Calculated values of mean nearest-neighbour distance and band gap for 15 sheets that contain selenium follow. All runs used rVV10 in the unnamed code.

```
crystal,form,mean nearest-neighbour distance (Å),band gap (eV)
SnPbTeSe2,single layer,2.882,0.00
GePbTeSe2,single layer,2.799,0.00
ZrPbTeSe2,single layer,2.814,0.00
TiSnSe4,2 layers,2.626,0.00
Ti2TaSe6,2 layers,2.588,0.00
In2SnTe2Se2,single layer,2.903,0.00
TiSeS,3 layers,2.485,0.00
SnAs2Te2Se2,single layer,2.844,0.25
GaInSe2,4 layers,2.610,0.31
GeBi2Te3Se,single layer,3.014,0.57
CdSnSeS,2 layers,2.640,0.72
WTeSe,"turned 180°, Se over W",2.645,0.74
Cd2AsPSe6,2 layers,2.412,0.83
Bi4Se3S3,2 layers,2.767,0.96
Mo5Te2Se8,single layer,2.590,1.31
```

The 3 crystals that contain lead have a mean band gap of 0.00 eV, the others one of 0.47 eV. There is no evident relation between band gap and mean nearest-neighbour distance in these data.